Maximum gap near the Fermi level, outward shift of the neighbours and maximum shift of a host atom in point defects in crystals that contain rubidium

I calculated the maximum gap near the Fermi level, outward shift of the neighbours and maximum shift of a host atom of 16 point defects in crystals that contain rubidium with PBEsol in Quantum ESPRESSO, and the table below lists the results.

| crystal | crystal structure | defect | max. gap near the Fermi level (eV) | mean outward shift of neighbours (Å) | max. shift of a host atom (Å) |
|---|---|---|---|---|---|
| RbNaH2O2 | Pm | O vacancy (6-fold site), cell of 35 atoms | 2.4 | -1.08 | 1.087 |
| Rb2KTaO8 | I-42m | O vacancy (site 2 of 2), cell of 23 atoms | 3.2 | -0.97 | 0.967 |
| RbLaAu4O8 | I-4 | O vacancy (site 2 of 2), cell of 27 atoms | 1.0 | -0.21 | 0.433 |
| Rb4GeS4 | P-43m | S vacancy, cell of 35 atoms | 1.4 | -0.09 | 0.289 |
| CsRbH2 | R-3m | Rb-on-Cs antisite, cell of 28 atoms | 2.3 | -0.09 | 0.087 |
| Rb2MnTe2 | Ibam | Rb vacancy, cell of 29 atoms | 0.7 | 0.03 | 0.205 |
| CsRbNaScF6 | F-43m | Cs-on-Rb antisite, cell of 40 atoms | 7.1 | 0.04 | 0.037 |
| Rb2Zr3OF12 | R-3m | Rb vacancy (site 3 of 3), cell of 35 atoms | 5.6 | 0.08 | 0.517 |
| CsRb3H4 | Pm-3m | Cs-on-Rb antisite, cell of 32 atoms | 2.1 | 0.08 | 0.080 |
| RbAu | CsCl type | Au vacancy, cell of 31 atoms | 0.4 | 0.09 | 0.093 |
| RbH | rock salt | H vacancy, cell of 31 atoms | 2.0 | 0.11 | 0.108 |
| RbCdF3 | cubic perovskite | Rb vacancy, cell of 39 atoms | 3.2 | 0.16 | 0.161 |
| CsRbKCrF6 | F-43m | Rb vacancy, cell of 39 atoms | 2.4 | 0.17 | 0.189 |
| RbNiCl3 | P6_3/mmc | Ni vacancy, cell of 29 atoms | 0.4 | 0.21 | 0.282 |
| RbNbO3 | Amm2 | O vacancy (next to 1 Nb), cell of 29 atoms | 1.7 | 0.35 | 0.385 |
| Rb4TiSe4 | P-43m | Ti vacancy, cell of 35 atoms | 2.2 | 0.71 | 0.711 |

The largest outward shift of the neighbours here belongs to the Ti vacancy in Rb4TiSe4, at 0.71 Å. At the other end is the O vacancy in RbNaH2O2, with -1.08 Å. Knowing the outward shift of the neighbours of a crystal in this table tells me little about its maximum shift of a host atom. Averaged over the 5 crystals that contain oxygen, the outward shift of the neighbours is -0.37 Å. For the rest it is 0.13 Å.